**Calculated static permittivity and Poisson's ratio of crystals of four elements**

This table covers 13 crystals of four elements. Their static permittivity and Poisson's ratio were obtained from calculations with PBE in Quantum ESPRESSO.

```
crystal            static relative permittivity  Poisson's ratio
ZrTiPb2O6 (P4mm)                          74.09           0.2960
Al2CuAgS4 (I-4)                            8.57           0.3316
Cd4P6ICl (C2)                             16.99           0.2651
Mg2ZnCdS4 (I-42m)                          8.16           0.3348
Li2TaNbO6 (R3)                            41.09           0.2428
Cs8BaPbBr12 (R-3)                          8.61           0.2819
Mg2SiSnN4 (I-4)                            9.69           0.2725
RbKZn2F6 (Fm-3m)                           9.75           0.2942
YAlGaN3 (Cm)                              13.47           0.3123
Rb2CaMgF6 (Fm-3m)                          8.16           0.2558
AlGaInP3 (Cm)                             12.60           0.2566
LiSiGeN3 (Cm)                              9.54           0.2078
NaSiGeN3 (Cm)                              9.45           0.2533
```

Although their static permittivity is almost equal (9.69 for Mg2SiSnN4, 9.54 for LiSiGeN3), the two crystals differ markedly in Poisson's ratio, with 0.2725 and 0.2078. In these crystals, the static permittivity and the Poisson's ratio do not appear to be related in any clear way.